# Minimum optical phonon frequency, longitudinal speed of sound and elastic constant C11 across crystals of space group P-4m2 that contain platinum

This table lists 17 crystals of space group P-4m2 that contain platinum. For each one it gives the minimum optical phonon frequency, longitudinal speed of sound and elastic constant C11. All values were calculated with PET-OMat-S in UPET.

```
crystal     min. optical phonon at Γ (cm⁻¹)  longitudinal speed of sound (km/s)  C11 (GPa)
PtSnS4                                49.89                                3.89         89
Pt2WMo5                               80.88                                5.05        412
FeNi3PdPt3                            87.61                                4.55        256
FeNi3Pt4                              78.70                                4.50        270
Fe2Pd3Pt3                             80.88                                4.34        230
TiPt2Mo5                              79.39                                5.20        376
Pt2NCl                               100.11                                3.63        173
VFeNi3Pt3                             84.36                                4.84        282
Ti2Pt2SiGe                           105.80                                5.10        255
TaPt2Mo5                              72.72                                4.99        393
NbPt2Mo5                              77.81                                5.21        395
Fe3Co2Pt3                             80.19                                4.13        199
MnCoNi3Pt3                            86.30                                4.56        251
FeNi3CuPt3                            87.09                                4.53        246
FeCoNi3Pt3                            85.92                                4.55        246
MnFeNi3Pt3                            89.30                                4.61        249
MnCoPd3Pt3                            80.18                                4.28        226
```

The longitudinal speed of sound runs from 3.63 km/s for Pt2NCl up to 5.21 km/s for NbPt2Mo5. Now compare the longitudinal speed of sound with the elastic constant C11. A higher longitudinal speed of sound mostly comes with a higher elastic constant C11. Here's an exception. The longitudinal speed of sound of MnFeNi3Pt3, 4.61 km/s, is higher than the 4.50 km/s of FeNi3Pt4. Even so, the elastic constant C11 of MnFeNi3Pt3 is lower: 249 GPa, where FeNi3Pt4 has 270 GPa. Here's a pair worth a look. Longitudinal speed of sound: 5.05 km/s for Pt2WMo5, 5.10 km/s for Ti2Pt2SiGe. Close. Elastic constant C11: 412 GPa and 255 GPa. Not close.